The table below lists 14 crystals of space group P6_3/mmc together with their elastic constant C33, elastic constant C13, elastic constant C11 and formation energy, all of which were calculated with PET-MAD-S 1.6 in UPET 0.3.1.

```
crystal	C33 (GPa)	C13 (GPa)	C11 (GPa)	formation energy (eV/atom)
BaZrS3	119.0	12.99	76	-2.1135
Zr4AlN3	261.3	102.01	312	-1.6039
Cs2Te	23.6	4.98	30	-1.2369
Cs2S	24.2	8.34	34	-1.1995
Zr4SiC3	250.5	113.89	311	-0.9808
Zr3C2	293.2	56.38	279	-0.8097
Sc2Ga	128.5	35.98	148	-0.5586
TiAlMo2C2	297.5	139.40	309	-0.5234
GaInSe3	108.8	36.18	85	-0.5001
CdPd2	180.9	92.42	160	-0.2298
ThCd3	121.2	57.29	7	-0.1927
MgCuSb	65.0	27.91	136	-0.1452
Mg3Sn	74.9	31.46	74	-0.1176
NaCuSi	39.4	16.55	109	0.1291
```

NaCuSi stands out with a formation energy of 0.1291 eV/atom, the highest in the table, while the formation energy of BaZrS3, at -2.1135 eV/atom, is the lowest. For this set of crystals, the formation energy and the elastic constant C33 vary largely independently of one another. The 4 crystals that contain zirconium have a mean formation energy of -1.3770 eV/atom, compared with -0.4575 eV/atom for the remaining ones.